The table lists densities of states near the Fermi level for 10 crystals of three elements, calculated at the PBEsol+SOC level with VASP. Structures used here come from an earlier relaxation with PBEsol. The formula alone fixes the mean atomic mass, so this column is not a computed result.

```
crystal    structure  mean atomic mass (u)  DOS within 0.2 eV of the Fermi level (states/eV per atom)
Si2Ge3Sn3       P3m1                  78.8                                                       0.08
Zr2TiC3        P-3m1                  44.4                                                       0.15
Ti3NiS6          R-3                  39.5                                                       0.36
TaNbW2          Cmm2                 160.4                                                       0.65
Pb3Se2S        P-3m1                 135.3                                                       0.37
TiAlCu6         Pmm2                  57.0                                                       0.47
SrCrO2        P4/mmm                  42.9                                                       0.73
PdIrGe      P6_3/mmc                 123.8                                                       0.56
SiGeSn          C2/m                  73.1                                                       0.09
SrCuO2        P4/mmm                  45.8                                                       0.18
```

Knowing the mean atomic mass of a crystal here says little about its density of states near the Fermi level. The density of states near the Fermi level ranges from 0.08 states/eV per atom for Si2Ge3Sn3 to 0.73 states/eV per atom for SrCrO2.